Maximum zone-centre phonon frequency without LO shift, minimum optical phonon frequency, lattice parameter a and density for crystals of space group Fm-3m that contain oxygen

I ran PET-OMat-S calculations in UPET 0.3.1 for 11 crystals of space group Fm-3m that contain oxygen, and the table gives the resulting maximum zone-centre phonon frequency without LO shift, minimum optical phonon frequency, lattice parameter a and density.

| crystal | max. phonon at Γ, no LO shift (cm⁻¹) | min. optical phonon at Γ (cm⁻¹) | a (Å) | density (g/cm³) |
|---|---|---|---|---|
| KBaV2O6 | 479.8 | -602 | 7.85 | 5.14 |
| Ba2TiSnO6 | 709.5 | 118 | 8.22 | 6.42 |
| Ba2CoMoO6 | 709.7 | 116 | 8.18 | 6.37 |
| Ba2NiMoO6 | 733.0 | 119 | 8.16 | 6.43 |
| Ba2VSbO6 | 735.4 | 118 | 8.22 | 6.50 |
| La2TiBiO6 | 741.6 | -232 | 8.42 | 7.01 |
| Ba2LaTaO6 | 788.7 | -127 | 8.76 | 6.83 |
| Sc2MnFeO6 | 796.4 | -368 | 7.51 | 4.66 |
| Pr2TiZnO6 | 805.0 | -265 | 7.90 | 6.63 |
| Y2AlBiO6 | 815.8 | -325 | 8.15 | 6.26 |
| Lu2TiCoO6 | 827.5 | -352 | 7.64 | 8.22 |

There is a general tendency for the minimum optical phonon frequency to be higher in crystals whose lattice parameter a is larger, with some departures. This does not hold for La2TiBiO6 and Ba2NiMoO6. Although the lattice parameter a of La2TiBiO6 is larger (8.42 Å compared with 8.16 Å), its minimum optical phonon frequency is lower (-232 cm⁻¹ compared with 119 cm⁻¹). The same departure from the tendency appears for Ba2LaTaO6 and Ba2TiSnO6. Although Ba2LaTaO6 has the larger lattice parameter a of the two (8.76 Å versus 8.22 Å), its minimum optical phonon frequency is lower: -127 cm⁻¹ against 118 cm⁻¹. Ba2NiMoO6 and Y2AlBiO6 have nearly the same lattice parameter a (8.16 Å and 8.15 Å), but clearly different minimum optical phonon frequencies (119 cm⁻¹ and -325 cm⁻¹). Sc2MnFeO6 shows the smallest lattice parameter a (7.51 Å), and Ba2LaTaO6 the largest (8.76 Å). As is conventional, the table reports imaginary frequencies with a negative sign. A structure showing one or more of them is not stable in the form considered.